Calculated Fermi velocity and density of states near the Fermi level for crystals with the fcc structure

This memo covers 6 crystals with the fcc structure. For each one the table gives Fermi velocity and density of states near the Fermi level, as calculated with rSCAN in Quantum ESPRESSO 7.5. All structures used here come from an earlier relaxation with PBEsol.

| crystal | mean Fermi velocity (×10⁵ m/s) | DOS within 0.2 eV of the Fermi level (states/eV per atom) |
|---|---|---|
| Ru | 7.208 | 1.01 |
| Co | 5.311 | 0.70 |
| W | 4.992 | 1.25 |
| Pt | 4.442 | 1.70 |
| Ni | 3.300 | 1.39 |
| Pd | 2.991 | 2.02 |

For Fermi velocity, the range runs from 2.991 ×10⁵ m/s for Pd up to 7.208 ×10⁵ m/s for Ru. Sorting by density of states near the Fermi level mostly sorts by Fermi velocity in reverse: crystals with a higher density of states near the Fermi level generally show a lower Fermi velocity. Ru and Co are a case where it does not hold. Ru has 1.01 states/eV per atom for density of states near the Fermi level and Co has 0.70 states/eV per atom, yet the Fermi velocity of Ru is higher, at 7.208 ×10⁵ m/s against 5.311 ×10⁵ m/s.